### Films with (110) faces: mean nearest-neighbour distance and minimum direct gap

Below are 15 films with (110) faces. For each one the table gives the mean nearest-neighbour distance and minimum direct gap, as calculated with PBEsol in Quantum ESPRESSO 7.5.

| crystal | crystal structure | film | mean nearest-neighbour distance (Å) | minimum direct gap (eV) |
|---|---|---|---|---|
| BN(110) | zinc blende | 6.4 Å | 1.51 | 2.5 |
| BeO(110) | P4_2/mnm | 8.2 Å | 1.57 | 5.4 |
| LiAlF4(110) | P-43m | 5.9 Å | 1.71 | 6.9 |
| HfTiO4(110) | I4_1/amd | 7.1 Å | 1.87 | 3.1 |
| GaN(110) | zinc blende | 6.4 Å | 1.89 | 1.8 |
| AlN(110) | rock salt | 17.2 Å | 1.98 | 1.3 |
| GaAlN2(110) | P4/mmm | 4.1 Å | 2.03 | 2.0 |
| Zn2CdO3(110) | I4/mmm | 9.0 Å | 2.12 | 0.9 |
| Ba2YNbO6(110) | Fm-3m | 11.9 Å | 2.15 | 2.6 |
| GaP(110) | zinc blende | 5.8 Å | 2.34 | 0.8 |
| AgCl(110) | rock salt | 3.8 Å | 2.54 | 1.7 |
| CaSe(110) | rock salt | 6.3 Å | 2.89 | 1.2 |
| BaS(110) | rock salt | 15.7 Å | 3.09 | 1.7 |
| SrTe(110) | rock salt | 7.0 Å | 3.25 | 1.0 |
| BaTe(110) | rock salt | 14.7 Å | 3.39 | 1.4 |

Crystals with a larger minimum direct gap tend to have a smaller mean nearest-neighbour distance, though there are exceptions. Exceptions exist. For BaS(110), the minimum direct gap is 1.7 eV and the mean nearest-neighbour distance 3.09 Å, for Zn2CdO3(110) they are 0.9 eV and 2.12 Å, so the minimum direct gap of BaS(110) is larger while its mean nearest-neighbour distance is larger. At the top end of the mean nearest-neighbour distance range sits BaTe(110) with 3.39 Å, and at the bottom end sits BN(110) with 1.51 Å.